Listed below are 6 crystals that contain selenium. For each, the maximum zone-centre phonon frequency without LO shift and effective electron mass were calculated with SG4, using VASP 6.6.1.

```
crystal               max. phonon at Γ, no LO shift (cm⁻¹)  electron mass (mₑ)
InCu2BSe4 (I-4)                                      538.1                0.08
AlAgSeS (I2_12_12_1)                                 425.0                0.17
AlAuSeS (I2_12_12_1)                                 414.0                0.14
Ga3CuP2Se2 (P-4m2)                                   364.8                0.08
Ba2HfSe2S2 (I4/mmm)                                  362.9                0.23
ScCuSe2 (I-42d)                                      282.4                1.01
```

In most cases, the crystal with the larger effective electron mass has the lower maximum zone-centre phonon frequency without LO shift. Some pairs break this pattern. AlAgSeS and Ga3CuP2Se2 go against this tendency. AlAgSeS has the larger effective electron mass of the two (0.17 mₑ against 0.08 mₑ). Yet its maximum zone-centre phonon frequency without LO shift is higher (425.0 cm⁻¹ against 364.8 cm⁻¹).